Table of elastic constant C44, density and shear modulus for crystals that contain oxygen

Below are 11 crystals that contain oxygen. For each, the elastic constant C44, density and shear modulus were calculated. The calculations used LDA in SIESTA.

```
crystal                    C44 (GPa)  density (g/cm³)  shear modulus (GPa)
SrGeO3 (cubic perovskite)        158              6.3                140.3
Mg3CuO4 (Pm-3m)                  126              4.6                123.7
IrO2 (rutile)                    116             12.1                107.8
CsSbO3 (cubic perovskite)         98              7.1                 95.2
LiNbO3 (R3c)                      76              4.8                 76.6
LiBiO3 (R-3c)                     75              7.3                 60.6
YAsO4 (I4_1/amd)                  61              4.9                 56.8
CsAlO2 (Fd-3m)                    85              4.9                 48.3
RbAlO2 (Fd-3m)                    80              3.8                 41.9
KAlO2 (Fd-3m)                     77              2.6                 34.4
CdO (wurtzite)                    19              6.8                 14.7
```

The elastic constant C44 ranges from 19 GPa for CdO to 158 GPa for SrGeO3. The shear modulus tends to follow the elastic constant C44. It is mostly higher where the elastic constant C44 is higher. Check CsAlO2 and LiNbO3 for yourself. CsAlO2 has the higher elastic constant C44 (85 GPa, against 76 GPa for LiNbO3), yet its shear modulus (48.3 GPa) is lower than that of LiNbO3 (76.6 GPa).